Using SevenNet 0.13.0 with SevenNet-l3i5, the mean nearest-neighbour distance and surface energy of 7 films that contain oxygen were calculated, and they are listed in the following table.

| crystal | crystal structure | film | mean nearest-neighbour distance (Å) | surface energy (J/m²) |
|---|---|---|---|---|
| TiVO4(010) | Cmmm | 9.9 Å | 1.894 | 0.5 |
| YPO4(110) | I4_1/amd | 9.7 Å | 1.681 | 0.8 |
| TiO2(010) | Pnma | 3.8 Å | 1.825 | 0.3 |
| Ga2O3(0001) | R-3c | 4.5 Å | 1.838 | 1.0 |
| HfO2(101) | P4_2/nmc | 11.7 Å | 2.055 | 1.1 |
| HfTiO4(100) | Pmn2_1 | 3.9 Å | 1.846 | 0.4 |
| Cs2O(11-20) | R-3m | 10.3 Å | 2.696 | 0.2 |

The surface energy does not follow the mean nearest-neighbour distance in any clear way for these crystals. The mean nearest-neighbour distance of Cs2O(11-20), 2.696 Å, is the largest value in the table, and that of YPO4(110), 1.681 Å, is the smallest.